Below you will find 8 crystals of three elements with their maximum zone-centre phonon frequency without LO shift and volume per atom, all of them computed with PBE in the unnamed plane-wave code. Measured volumes are usually slightly smaller than those from PBE, so the calculated densities tend to be slightly low.

<table>
<tr><th>crystal</th><th>max. phonon at Γ, no LO shift (cm⁻¹)</th><th>volume per atom (Å³)</th></tr>
<tr><td>MgZnSe2 (P4/mmm)</td><td>215</td><td>20.16</td></tr>
<tr><td>Rb5NaSe3 (P-62m)</td><td>221</td><td>42.67</td></tr>
<tr><td>Ga2SbP (R3m)</td><td>329</td><td>25.29</td></tr>
<tr><td>Si5GePb2 (Cm)</td><td>407</td><td>25.38</td></tr>
<tr><td>TiW5N6 (P-31m)</td><td>608</td><td>10.10</td></tr>
<tr><td>LiPbN (P4_2/mmc)</td><td>716</td><td>17.32</td></tr>
<tr><td>YAl2N3 (P3m1)</td><td>758</td><td>13.05</td></tr>
<tr><td>BiPO5 (Cc)</td><td>1167</td><td>14.76</td></tr>
</table>

BiPO5 has the highest maximum zone-centre phonon frequency without LO shift in the table, 1167 cm⁻¹, and MgZnSe2 the lowest, 215 cm⁻¹. Crystals with a higher maximum zone-centre phonon frequency without LO shift mostly have a smaller volume per atom. Si5GePb2 and MgZnSe2 go against this. The maximum zone-centre phonon frequency without LO shift of Si5GePb2 is higher (407 cm⁻¹ against 215 cm⁻¹), but its volume per atom is larger than that of MgZnSe2 (25.38 Å³ against 20.16 Å³). The same happens with BiPO5 and TiW5N6. Although BiPO5 has a higher maximum zone-centre phonon frequency without LO shift than TiW5N6 (1167 cm⁻¹ versus 608 cm⁻¹), it has a volume per atom of 14.76 Å³, which is larger than the 10.10 Å³ found for TiW5N6.